Calculated density, formation energy and volume per atom for crystals that contain germanium

8 crystals that contain germanium were calculated with PBE in VASP. The table gives their density, formation energy and volume per atom. The mean atomic mass is derived from the composition alone, not from the calculations.

| crystal | mean atomic mass (u) | density (g/cm³) | formation energy (eV/atom) | volume per atom (Å³) |
|---|---|---|---|---|
| Si4GeC3 (Amm2) | 28 | 3.59 | 0.197 | 12.8 |
| Li4InGe (P-6m2) | 36 | 3.45 | −0.248 | 17.3 |
| Ti4Si3Ge (R3) | 44 | 4.64 | −0.496 | 15.6 |
| CuGe3Se3S (R3m) | 69 | 5.58 | −0.156 | 20.5 |
| SiGeSn2 (Pm) | 85 | 4.86 | 0.095 | 28.9 |
| RhGe (NiAs type) | 88 | 8.99 | −0.463 | 16.2 |
| PdRuGe2 (P2_1) | 88 | 9.70 | −0.307 | 15.1 |
| SiGe3Sn4 (Pm) | 90 | 5.09 | 0.107 | 29.4 |

Where the mean atomic mass is higher, the density is usually higher too. Compare SiGe3Sn4 with RhGe: mean atomic mass 90 u and 88 u, density 5.09 g/cm³ and 8.99 g/cm³. Here the higher mean atomic mass comes with the lower density. Density is mean atomic mass divided by volume per atom. For SiGe3Sn4 the atoms are heavier than for RhGe, but the volume per atom is 29.4 Å³ against 16.2 Å³. The larger volume is why SiGe3Sn4 ends up less dense. The 4 crystals that contain silicon have a mean density of 4.54 g/cm³, the others one of 6.93 g/cm³.